Computed mean nearest-neighbour distance and density of selected crystals of space group P3m1

The following values of the mean nearest-neighbour distance and density refer to 10 crystals of space group P3m1 and were obtained from rev-vdW-DF2 calculations performed with Quantum ESPRESSO. The mean atomic mass in the table is not a result of the calculations but follows directly from the chemical formula.

```
crystal	mean atomic mass (u)	mean nearest-neighbour distance (Å)	density (g/cm³)
Al2GaB3N6	20	1.73	3.99
GePb5C4	116	2.36	9.03
W4TeSe4S3	106	2.51	8.75
Ti2Re2Se7S	88	2.52	7.00
ZrPtSe2S2	85	2.53	6.45
WMo3Te4S4	93	2.56	7.13
PtWTe2Se2	132	2.61	9.05
Pt4Te5SeS2	130	2.64	9.31
Bi4SeS	158	3.00	8.71
GeBi2Sb2Te7	136	3.05	6.91
```

For most pairs of crystals in the table, the one with the larger mean nearest-neighbour distance also has the higher mean atomic mass. One departure from this pattern concerns ZrPtSe2S2 and GePb5C4. The mean nearest-neighbour distance of ZrPtSe2S2 is larger (2.53 Å against 2.36 Å), while its mean atomic mass is lower (85 u against 116 u). With 3.05 Å, GeBi2Sb2Te7 shows the largest mean nearest-neighbour distance of the set, while Al2GaB3N6, with 1.73 Å, shows the smallest.